### A look at volume per atom, density and formation energy in crystals of space group R-3m

None of the values below were measured. The volume per atom, density and formation energy of these 10 crystals of space group R-3m were calculated with MACE-MPA-0 in MACE. The column for mean atomic mass is the exception here: it is read off the formula, not computed.

| crystal | volume per atom (Å³) | density (g/cm³) | formation energy (eV/atom) | mean atomic mass (u) |
|---|---|---|---|---|
| Li5NCl2 | 13.56 | 1.8 | -1.163 | 14.95 |
| NaVS2 | 18.01 | 3.2 | -1.018 | 34.51 |
| Ti5Al2C3 | 13.16 | 4.2 | -0.787 | 32.93 |
| NaBiS2 | 24.49 | 5.0 | -0.765 | 74.02 |
| Al6C3N2 | 11.53 | 3.0 | -0.542 | 20.54 |
| Pb5Te2Se3 | 32.24 | 7.9 | -0.512 | 152.81 |
| PdRuSi4 | 15.84 | 5.6 | -0.266 | 53.30 |
| Sn4As3 | 25.63 | 6.5 | -0.078 | 99.94 |
| TiMo | 16.06 | 7.4 | 0.127 | 71.91 |
| RuMo | 14.93 | 11.0 | 0.139 | 98.51 |

As a rule, mean atomic mass and volume per atom rise together in this table. The tendency has exceptions, among them RuMo and NaVS2. Although the mean atomic mass of RuMo is higher, at 98.51 u against 34.51 u, its volume per atom is smaller: 14.93 Å³ against 18.01 Å³. Take Sn4As3 and RuMo. Their mean atomic masses almost coincide at 99.94 u and 98.51 u, but their volumes per atom, 25.63 Å³ and 14.93 Å³, are clearly apart. Pb5Te2Se3 tops the list for volume per atom with 32.24 Å³, while Al6C3N2 comes last with 11.53 Å³.